The table lists outward shift of the neighbours and maximum shift of a host atom for 14 copper vacancies in crystals that contain copper, calculated at the EAM level with LAMMPS 22 Jul 2025.

| crystal | crystal structure | defect | mean outward shift of neighbours (Å) | max. shift of a host atom (Å) |
|---|---|---|---|---|
| NiCuPt | half-Heusler | Cu vacancy, cell of 23 atoms | −0.2 | 0.672 |
| AlNiCuAg | F-43m | Cu vacancy, cell of 31 atoms | −0.2 | 0.362 |
| Al2Cu | antifluorite | Cu vacancy, cell of 23 atoms | −0.1 | 0.079 |
| AlCu | C2/m | Cu vacancy (site 1 of 3), cell of 29 atoms | −0.1 | 0.158 |
| MgCu2 | cubic Laves | Cu vacancy, cell of 23 atoms | 0.0 | 0.048 |
| AlCuPt2 | Pmmm | Cu vacancy, +1% biaxial strain in the (100) plane, cell of 31 atoms | 0.0 | 0.072 |
| CoCuAg2 | Cm | Cu vacancy (next to 5 Ag, 2 Co and 5 Cu), cell of 23 atoms | 0.0 | 0.140 |
| Al5Cu | P-3m1 | Cu vacancy, cell of 47 atoms | 0.0 | 0.075 |
| Cu | I4/mmm | Cu vacancy, −0.8% biaxial strain in the (001) plane, cell of 26 atoms | 0.0 | 0.028 |
| CuAu6 | R-3m | Cu vacancy, cell of 27 atoms | 0.0 | 0.063 |
| AlCu3 | P2_1/m | Cu vacancy (next to 1 Al and 11 Cu), cell of 31 atoms | 0.0 | 0.054 |
| Al3Cu2 | Immm | Cu vacancy, cell of 34 atoms | 0.0 | 0.057 |
| Cu3Au | Cu3Au type | Cu vacancy, cell of 31 atoms | 0.0 | 0.097 |
| CuAu3 | Cu3Au type | Cu vacancy, cell of 31 atoms | 0.0 | 0.008 |

The maximum shift of a host atom ranges from 0.008 Å for the Cu vacancy in CuAu3 to 0.672 Å for the Cu vacancy in NiCuPt. Where the outward shift of the neighbours is larger, the maximum shift of a host atom is usually smaller. An exception is the Cu vacancy in CoCuAg2: its outward shift of the neighbours is larger than that of the Cu vacancy in Al2Cu (0.0 Å against −0.1 Å), yet its maximum shift of a host atom is larger (0.140 Å against 0.079 Å).